### Calculated longitudinal speed of sound, formation energy and shear modulus for crystals that contain gallium

Here we look at 13 crystals that contain gallium. The table shows their longitudinal speed of sound, formation energy and shear modulus. We calculated these values with PET-OMAD-S, using UPET.

| crystal | structure | longitudinal speed of sound (km/s) | formation energy (eV/atom) | shear modulus (GPa) |
|---|---|---|---|---|
| GaAlP2 | P-4m2 | 6.5 | −0.482 | 43.73 |
| Ga3InP4 | I-42m | 5.4 | −0.342 | 38.73 |
| Ga2TeSeS | Cc | 3.2 | −0.516 | 18.30 |
| ZrHf3Ga2 | Fmm2 | 4.1 | −0.460 | 56.09 |
| Li4Al3GaC4 | P-43m | 9.7 | −0.070 | 124.38 |
| SrGa2Pt3 | P6/mmm | 4.2 | −0.856 | 63.97 |
| Al2GaAs3 | P3m1 | 5.2 | −0.389 | 36.54 |
| Ta3Nb3GaPt | R3 | 4.6 | −0.315 | 74.21 |
| GaAlN2 | R-3m | 8.9 | −0.767 | 159.77 |
| Ga3In2Sb5 | R3m | 3.6 | −0.086 | 22.53 |
| Ti6GaSiB | P-6 | 7.0 | −0.583 | 85.87 |
| Al4Ga4Sb6PN | I-42m | 4.5 | −0.057 | 29.02 |
| Al2GaIn3N6 | P31m | 6.5 | −0.512 | 68.85 |

The longitudinal speed of sound and the shear modulus tend to move together. Where the longitudinal speed of sound is higher, the shear modulus is usually higher too. A few crystals may not follow this. The trend has exceptions, and GaAlP2 and Ta3Nb3GaPt are one example. GaAlP2 has a higher longitudinal speed of sound than Ta3Nb3GaPt (6.5 km/s versus 4.6 km/s). Still, the shear modulus of GaAlP2 is lower (43.73 GPa versus 74.21 GPa). The shear modulus is highest for GaAlN2. Its value is 159.77 GPa. The shear modulus is lowest for Ga2TeSeS. Its value is 18.30 GPa.